## Crystals of space group P3m1 that contain tellurium compared by bulk modulus, Poisson's ratio and transverse speed of sound

Values of bulk modulus, Poisson's ratio and transverse speed of sound were computed with PET-OMAD-S in UPET for 11 crystals of space group P3m1 that contain tellurium. They are listed below. Whether all of these crystals can actually be made is not shown by such calculations. Several exist only on paper.

| crystal | bulk modulus (GPa) | Poisson's ratio | transverse speed of sound (km/s) |
|---|---|---|---|
| Zn3HgTe2Se2 | 50.4 | 0.3604 | 1.569 |
| ZnCd3TeSe3 | 50.5 | 0.3580 | 1.671 |
| ZnCd2Te3 | 42.7 | 0.3261 | 1.702 |
| ZnCd2TeSe2 | 50.2 | 0.3487 | 1.724 |
| ZnCdTe2 | 43.1 | 0.3227 | 1.728 |
| Hg2TeS | 46.7 | 0.4177 | 1.021 |
| Mg4TeSe2S | 44.9 | 0.3834 | 1.880 |
| Hg4TeSe2S | 47.7 | 0.3794 | 1.256 |
| MgHgTe2 | 37.6 | 0.3700 | 1.351 |
| Hg3Te2S | 43.8 | 0.3674 | 1.276 |
| Zn4Te2SeS | 55.8 | 0.3030 | 2.174 |

Of all crystals in the table, Hg2TeS has the highest Poisson's ratio, at 0.4177. Zn4Te2SeS has the lowest, at 0.3030. Crystals with a higher transverse speed of sound mostly have a lower Poisson's ratio. One exception is Mg4TeSe2S. Its transverse speed of sound is higher than that of Zn3HgTe2Se2 (1.880 km/s against 1.569 km/s), but its Poisson's ratio, 0.3834, is higher than that of Zn3HgTe2Se2, 0.3604. The mean Poisson's ratio is 0.3365 for the 6 crystals that contain zinc and 0.3836 for all other crystals in the table.